### A look at the density of states near the Fermi level and surface energy of films with (001) faces

What follows is a table of density of states near the Fermi level and surface energy for 9 films with (001) faces, all of it calculated with PBE in Quantum ESPRESSO.

```
crystal,crystal structure,film,DOS within 0.2 eV of the Fermi level (states/eV per atom),surface energy (J/m²)
MnO(001),rock salt,8.9 Å,0.255,0.5
Ni2AsPS2(001),P2_1,16.9 Å,0.509,0.4
WMoC(001),P2_1/c,12.2 Å,0.607,3.1
Cu(001),fcc,7.3 Å,0.320,1.5
CuAu4(001),C2/m,17.5 Å,0.293,0.8
ZrNi(001),Cmcm,8.1 Å,0.957,1.9
HfN(001),rock salt,20.4 Å,0.327,1.4
Pt(001),fcc,7.9 Å,1.896,1.8
IrRu(001),Pmmn,9.5 Å,1.427,3.5
```

I see a general tendency for the density of states near the Fermi level to be higher when the surface energy is higher. It is a tendency, not a law. The tendency does not hold for WMoC(001) compared with Pt(001). Although the surface energy of WMoC(001) is higher (3.1 J/m² against 1.8 J/m²), its density of states near the Fermi level, 0.607 states/eV per atom, is lower than the 1.896 states/eV per atom of Pt(001). Of all the crystals in the table, IrRu(001) has the highest surface energy, 3.5 J/m². The lowest surface energy, 0.4 J/m², belongs to Ni2AsPS2(001).